We start from 10 crystals of space group Fmmm that contain boron. For each of them the table gives the density, mean nearest-neighbour distance and lattice parameter b, calculated at the PET-OMat-S level with UPET 0.3.1.

```json
[
  {"crystal": "FeNiB", "density (g/cm³)": 7.887, "mean nearest-neighbour distance (Å)": 2.127, "b (Å)": 7.032},
  {"crystal": "FeCoB", "density (g/cm³)": 7.877, "mean nearest-neighbour distance (Å)": 2.130, "b (Å)": 7.032},
  {"crystal": "MnCoB", "density (g/cm³)": 7.802, "mean nearest-neighbour distance (Å)": 2.132, "b (Å)": 7.007},
  {"crystal": "VMnB", "density (g/cm³)": 6.755, "mean nearest-neighbour distance (Å)": 2.189, "b (Å)": 7.181},
  {"crystal": "CoRuB", "density (g/cm³)": 9.339, "mean nearest-neighbour distance (Å)": 2.229, "b (Å)": 7.316},
  {"crystal": "CoPdB", "density (g/cm³)": 9.316, "mean nearest-neighbour distance (Å)": 2.234, "b (Å)": 7.245},
  {"crystal": "TiMnB", "density (g/cm³)": 6.090, "mean nearest-neighbour distance (Å)": 2.244, "b (Å)": 7.255},
  {"crystal": "FeMoB", "density (g/cm³)": 8.319, "mean nearest-neighbour distance (Å)": 2.280, "b (Å)": 7.506},
  {"crystal": "FeWB", "density (g/cm³)": 12.548, "mean nearest-neighbour distance (Å)": 2.292, "b (Å)": 7.581},
  {"crystal": "La3Ru8B6", "density (g/cm³)": 8.903, "mean nearest-neighbour distance (Å)": 2.335, "b (Å)": 9.836}
]
```

Compare the mean nearest-neighbour distance with the lattice parameter b: where one is larger, the other is usually larger too. Compare MnCoB with FeNiB. Although MnCoB has the larger mean nearest-neighbour distance of the two (2.132 Å against 2.127 Å), its lattice parameter b of 7.007 Å is smaller than the 7.032 Å of FeNiB. The lattice parameter b ranges from 7.007 Å for MnCoB to 9.836 Å for La3Ru8B6.